### Crystals of space group P3m1: formation energy and mean nearest-neighbour distance

We ran PBE+D3(BJ) calculations in VASP 6.6.1 for 11 crystals of space group P3m1. The table shows the resulting formation energy and mean nearest-neighbour distance.

| crystal | formation energy (eV/atom) | mean nearest-neighbour distance (Å) |
|---|---|---|
| Hf2W2Se3S5 | −0.970 | 2.5183 |
| GaAgTeSe | 0.007 | 2.6031 |
| GaInSbAs | −0.080 | 2.6107 |
| Ge2Sn2TeSe3S4 | −0.261 | 2.5990 |
| AgHgIBr | −0.240 | 2.8959 |
| VMo2Se3S3 | −0.842 | 2.4225 |
| Bi4P2Te5Se | −0.084 | 2.9262 |
| Ti5Te4Se5S | −0.985 | 2.5769 |
| TaPC2 | 0.410 | 1.9480 |
| GaInAsN | −0.014 | 2.1925 |
| Ga2TeSe | −0.406 | 2.5122 |

TaPC2 has the highest formation energy here (0.410 eV/atom). Ti5Te4Se5S has the lowest (−0.985 eV/atom). Knowing the mean nearest-neighbour distance tells little about the formation energy here.